The table below lists the band gaps I have calculated so far for 10 crystals of two elements, using HSE06 in PySCF 2.15.1. Before these calculations, the structures had been relaxed with LDA. The mean atomic mass in the table is not a calculated result. It follows directly from the formula of each crystal.

| crystal | structure | mean atomic mass (u) | band gap (eV) |
|---|---|---|---|
| TiO2 | Fd-3m | 26.6 | 4.8 |
| Cu2Se | Pn-3m | 68.7 | 2.5 |
| SiGe3 | P3m1 | 61.5 | 0.8 |
| LiF | wurtzite | 13.0 | 10.2 |
| SnO2 | Fd-3m | 50.2 | 3.3 |
| InSb | zinc blende | 118.3 | 0.4 |
| SiSn | R-3m | 73.4 | 1.0 |
| Si3Sn | R-3m | 50.7 | 0.4 |
| PbTe | rock salt | 167.4 | 1.0 |
| Cu2O | Pn-3m | 47.7 | 1.8 |

On the whole, a smaller band gap is mostly found in the crystals whose mean atomic mass is higher. I note an exception in SiSn compared with Si3Sn: its mean atomic mass is higher (73.4 u versus 50.7 u), while its band gap is larger (1.0 eV versus 0.4 eV).